The outward shift of the neighbours, maximum shift of a host atom and defect formation energy of point defects in crystals that contain cobalt

Below are 12 point defects in crystals that contain cobalt. For each, the outward shift of the neighbours, maximum shift of a host atom and defect formation energy were calculated. The calculations used SevenNet-l3i5 in SevenNet.

<table>
<tr><th>crystal</th><th>crystal structure</th><th>defect</th><th>mean outward shift of neighbours (Å)</th><th>max. shift of a host atom (Å)</th><th>defect formation energy (eV)</th></tr>
<tr><td>ScTiCo4</td><td>F-43m</td><td>Ti vacancy, cell of 23 atoms</td><td>-0.004</td><td>0.33</td><td>2.152</td></tr>
<tr><td>Al5Co</td><td>P2/m</td><td>Al-on-Co antisite, +2% biaxial strain in the (001) plane, cell of 24 atoms</td><td>0.124</td><td>0.29</td><td>0.631</td></tr>
<tr><td>Al6CoPt3</td><td>P3m1</td><td>Al vacancy (site 1 of 6), cell of 29 atoms</td><td>-0.039</td><td>0.19</td><td>2.080</td></tr>
<tr><td>CoSb3</td><td>Im-3</td><td>Sb vacancy, cell of 31 atoms</td><td>0.187</td><td>0.19</td><td>2.121</td></tr>
<tr><td>Co3NiSi3Ge</td><td>R3</td><td>Ni vacancy, cell of 31 atoms</td><td>-0.042</td><td>0.16</td><td>0.923</td></tr>
<tr><td>Co2Ni3PtSi6</td><td>Pm</td><td>Ni vacancy (site 2 of 3), cell of 23 atoms</td><td>0.003</td><td>0.13</td><td>1.232</td></tr>
<tr><td>Co3NiSi8</td><td>Cmmm</td><td>Ni-on-Si antisite (next to 2 Co and 2 Ni), cell of 24 atoms</td><td>0.090</td><td>0.12</td><td>0.578</td></tr>
<tr><td>CoGe</td><td>P2_13</td><td>Co vacancy, cell of 31 atoms</td><td>-0.031</td><td>0.12</td><td>0.683</td></tr>
<tr><td>CoNi3Si8</td><td>Pm-3m</td><td>Si-on-Ni antisite, cell of 24 atoms</td><td>0.113</td><td>0.11</td><td>2.648</td></tr>
<tr><td>CaCo2As2</td><td>I4/mmm</td><td>As vacancy, cell of 24 atoms</td><td>-0.001</td><td>0.07</td><td>2.469</td></tr>
<tr><td>ScZrCo4</td><td>F-43m</td><td>Co vacancy, cell of 23 atoms</td><td>-0.047</td><td>0.05</td><td>1.720</td></tr>
<tr><td>CoNi4Si10</td><td>Immm</td><td>Si vacancy (next to 4 Ni), cell of 29 atoms</td><td>0.014</td><td>0.05</td><td>0.615</td></tr>
</table>

The defect formation energy is highest for the Si-on-Ni antisite in CoNi3Si8 and lowest for the Ni-on-Si antisite in Co3NiSi8. The values are 2.648 eV and 0.578 eV. The defect formation energy and the maximum shift of a host atom are not clearly related here. The defect formation energy is almost equal for the Ti vacancy in ScTiCo4 (2.152 eV) and the Sb vacancy in CoSb3 (2.121 eV). The maximum shift of a host atom is not: 0.33 Å for the Ti vacancy in ScTiCo4, 0.19 Å for the Sb vacancy in CoSb3.

Each defect is neutral. Its energy assumes that atoms go to or come from the pure elements.